## Calculated density, static permittivity and refractive index of crystals that contain tellurium

Below are 10 crystals that contain tellurium with their density, static permittivity and refractive index. All values come from r2SCAN+D4 calculations run in the unnamed code.

| crystal | density (g/cm³) | static relative permittivity | long-wavelength refractive index |
|---|---|---|---|
| TeH3C4 (P2_1/c) | 2.73 | 4.2 | 2.0 |
| Al2TeS2 (I4_1md) | 3.23 | 7.4 | 2.3 |
| MgCdTe2 (Pmc2_1) | 4.77 | 8.6 | 2.4 |
| MgZnAlCuTe4 (I-4) | 4.97 | 9.3 | 2.7 |
| MgZnCd2Te4 (Pm) | 5.23 | 9.5 | 2.6 |
| ZnCdTe2 (Pmc2_1) | 5.73 | 10.2 | 2.7 |
| Zn2AlCuTe4 (I-42m) | 5.50 | 10.3 | 2.9 |
| AlGaTe5 (I-4) | 5.46 | 20.5 | 3.4 |
| In2Te5 (I4/m) | 5.89 | 21.2 | 3.5 |
| La4TeSO4 (Cmmm) | 6.16 | 34.6 | 2.4 |

The static permittivity and the density tend to rise together: where the static permittivity is higher, the density is usually higher. The tendency does not hold for AlGaTe5 and ZnCdTe2. With a static permittivity of 20.5 against 10.2, AlGaTe5 still has a density of 5.46 g/cm³, which is lower than the 5.73 g/cm³ of ZnCdTe2.